Computed elastic constant C13, Poisson's ratio and density of crystals that contain antimony

For 8 crystals that contain antimony, the elastic constant C13, Poisson's ratio and density given below were calculated with PBEsol using the unnamed code.

\begin{tabular}{lrrrr}
\hline
crystal & structure & C13 (GPa) & Poisson's ratio & density (g/cm³) \\
\hline
ZrTiCo2Sb2 & P-4m2 & 83.3 & 0.27 & 8.0 \\
RuSbO3 & R3c & 98.4 & 0.32 & 8.0 \\
Y3Sc2InSb6 & P3m1 & 52.7 & 0.31 & 6.1 \\
GaCdSbSe & R3m & 30.2 & 0.30 & 5.6 \\
LiSbSe2 & R-3m & 25.0 & 0.25 & 5.3 \\
Al2Ga4Sb3As3 & P3m1 & 29.6 & 0.26 & 5.0 \\
NaSbSe2 & R-3m & 24.2 & 0.25 & 5.0 \\
Cd2SbCl & R3m & 16.6 & 0.44 & 4.9 \\
\hline
\end{tabular}

Of the entries, 3 contain selenium. Their density averages 5.3 g/cm³, against 6.4 g/cm³ for the others. Crystals with a higher elastic constant C13 generally have a higher density as well. Al2Ga4Sb3As3 has a higher elastic constant C13 than LiSbSe2 (29.6 GPa against 25.0 GPa), yet its density is lower, at 5.0 g/cm³ against 5.3 g/cm³.